The effective hole masses of 8 crystals that contain tantalum are given below. These values come from calculations with PBE in GPAW 26.7.0. Before these calculations, all structures had been relaxed with LDA. The mean atomic masses require no calculation. They are taken from the formulas.

| crystal | structure | hole mass (mₑ) | mean atomic mass (u) |
|---|---|---|---|
| TaPb2BiO6 | Fm-3m | 0.32 | 90 |
| Ba2TaBiO6 | Fm-3m | 0.35 | 76 |
| Cs2RbTaSe8 | I-42m | 1.11 | 97 |
| Cs2RbTaS8 | I-42m | 1.46 | 66 |
| Li2TaNbO6 | P4/mmm | 1.69 | 38 |
| NaLiTa2O6 | R3 | 2.43 | 49 |
| NaLiTaNbO6 | R3 | 2.48 | 40 |
| Li2TaNbO6 | R3 | 2.50 | 38 |

For Li2TaNbO6 (R3) the effective hole mass is 2.50 mₑ, the largest value in the table. For TaPb2BiO6 it is 0.32 mₑ, the smallest value. There is a general trend between the effective hole mass and the mean atomic mass. It is not strict, but a larger effective hole mass mostly means a lower mean atomic mass.

NaLiTaNbO6 and Li2TaNbO6 (P4/mmm) run against this tendency. Although NaLiTaNbO6 has the larger effective hole mass (2.48 mₑ, compared with 1.69 mₑ for Li2TaNbO6 (P4/mmm)), its mean atomic mass of 40 u is higher than the 38 u of Li2TaNbO6 (P4/mmm). The mean effective hole mass depends on the group. It is 2.27 mₑ for the 4 crystals that contain lithium. It is 0.81 mₑ for those that do not.